This table covers 9 point defects in crystals that contain iodine. Its columns hold the maximum gap near the Fermi level and maximum atomic spin moment, which we obtain from LDA calculations in CP2K. Before these calculations, we relax the crystal structures with PBEsol.

```
crystal,crystal structure,defect,max. gap near the Fermi level (eV),max. spin moment of an atom (μB)
CsRbIBr,P4/mmm,12.5% Te,2.76,0.919
Cs3Rb3IBr2Cl3,Cmm2,"Te-doped, cell of 36 atoms",2.66,0.804
Ca2IN,R-3m,"Ca vacancy, cell of 27 atoms",2.41,0.008
CdI2,–,"12.5% S, sheet",2.13,0.657
AsI3,–,"Ge-doped, sheet, cell of 32 atoms",1.74,0.145
CrH12IN4Cl2,C2/m,"N-on-Cl antisite, cell of 40 atoms",1.64,3.120
Rb2IBr,P4/mmm,"H interstitial, cell of 33 atoms",1.53,0.589
RbCdH2I3O,Cc,"N-doped, cell of 32 atoms",1.17,0.772
CdHgPI,Pmm2,"Hg vacancy, cell of 31 atoms",0.51,0.769
```

- The maximum gap near the Fermi level is largest for CsRbIBr with 12.5% Te and smallest for the Hg vacancy in CdHgPI: 2.76 eV against 0.51 eV.
- Here the maximum gap near the Fermi level gives no clear guide to the maximum atomic spin moment.
- The 3 crystals that contain cadmium have a mean maximum gap near the Fermi level of 1.27 eV, while the others average 2.12 eV.